Values of Poisson's ratio and mean nearest-neighbour distance for crystals that contain sulfur

The table lists Poisson's ratio and mean nearest-neighbour distance for 14 crystals that contain sulfur. All values were calculated with Stillinger-Weber in LAMMPS 22 Jul 2025.

| crystal | structure | Poisson's ratio | mean nearest-neighbour distance (Å) |
|---|---|---|---|
| ZnHgS2 | P3m1 | 0.35 | 2.387 |
| Zn3Cd2HgS6 | Pm | 0.33 | 2.401 |
| Zn2Hg2SeS3 | R3m | 0.34 | 2.408 |
| ZnCdHgS3 | P3m1 | 0.31 | 2.427 |
| Zn3CdTeSeS2 | Cm | 0.30 | 2.442 |
| Zn3Te2S | Cm | 0.33 | 2.475 |
| Cd5SeS4 | Cm | 0.23 | 2.534 |
| ZnHg3TeSe2S | Amm2 | 0.34 | 2.555 |
| Cd4Hg2Se3S3 | P3m1 | 0.28 | 2.556 |
| Cd4TeSeS2 | Pm | 0.26 | 2.571 |
| Hg4TeS3 | I-42m | 0.35 | 2.576 |
| Cd6Se5S | P3m1 | 0.25 | 2.593 |
| Cd3TeSeS | Pmm2 | 0.26 | 2.599 |
| Hg3Te2S | P3m1 | 0.35 | 2.661 |

Crystals that contain cadmium number 8. Their Poisson's ratio averages 0.28. The rest average 0.34. The mean nearest-neighbour distance does not follow the Poisson's ratio in any clear way here.